## Point defects in crystals that contain arsenic compared by maximum shift of a host atom and outward shift of the neighbours

The table lists the maximum shift of a host atom and outward shift of the neighbours of 16 point defects in crystals that contain arsenic, calculated with GFN1-xTB in tblite 0.8.0.

| crystal | crystal structure | defect | max. shift of a host atom (Å) | mean outward shift of neighbours (Å) |
|---|---|---|---|---|
| In2AsP | P-4m2 | In-on-P antisite, cell of 32 atoms | 0.30 | 0.212 |
| Al2GaAs2P | P3m1 | As-on-Al antisite (next to 3 As and 1 P), cell of 24 atoms | 0.29 | 0.199 |
| Al5Ga3As8 | P3m1 | Ga-on-Al antisite (site 5 of 5), cell of 48 atoms | 0.07 | 0.066 |
| Al6GaAs2P5 | R3m | As-on-P antisite (site 1 of 5), cell of 42 atoms | 0.06 | 0.055 |
| Al6SbAsP4 | Cm | P-on-Al antisite (site 2 of 6), cell of 36 atoms | 0.37 | 0.054 |
| GaIn4AsP4 | R3m | As-on-P antisite (site 1 of 4), cell of 30 atoms | 0.06 | 0.044 |
| GaAlAs2 | P3m1 | Al vacancy (site 2 of 3), cell of 35 atoms | 0.22 | -0.134 |
| AlGa6SbAs6 | Cm | Ga vacancy (site 2 of 6), cell of 27 atoms | 0.29 | -0.140 |
| Al3GaAsP3 | Cm | Al vacancy (next to 2 As and 2 P), −1% biaxial strain in the (001) plane, cell of 31 atoms | 0.27 | -0.162 |
| Ga5BAs6 | Pmm2 | Ga vacancy (site 3 of 3), cell of 23 atoms | 0.21 | -0.164 |
| AlGa5As4P2 | R3 | As vacancy (next to 1 Al and 3 Ga), cell of 23 atoms | 0.72 | -0.185 |
| B4AsN3 | Pmm2 | As vacancy, cell of 31 atoms | 0.53 | -0.215 |
| AlGa2As3 | Imm2 | As vacancy (next to 1 Al and 3 Ga), cell of 29 atoms | 0.78 | -0.337 |
| Ga4As3P | R3m | P vacancy, −0.5% biaxial strain in the (0001) plane, cell of 31 atoms | 0.88 | -0.364 |
| Ga2In3As2P3 | R3m | As vacancy (next to 1 Ga and 3 In), cell of 29 atoms | 0.56 | -0.395 |
| Ga2InAs3 | Imm2 | In vacancy, cell of 29 atoms | 0.72 | -0.453 |

Crystals with a larger maximum shift of a host atom tend to have a smaller outward shift of the neighbours. The In-on-P antisite in In2AsP runs against this trend: its maximum shift of a host atom is larger than that of the As-on-P antisite in GaIn4AsP4 (0.30 Å against 0.06 Å), yet its outward shift of the neighbours, at 0.212 Å, is larger than the 0.044 Å of the As-on-P antisite in GaIn4AsP4.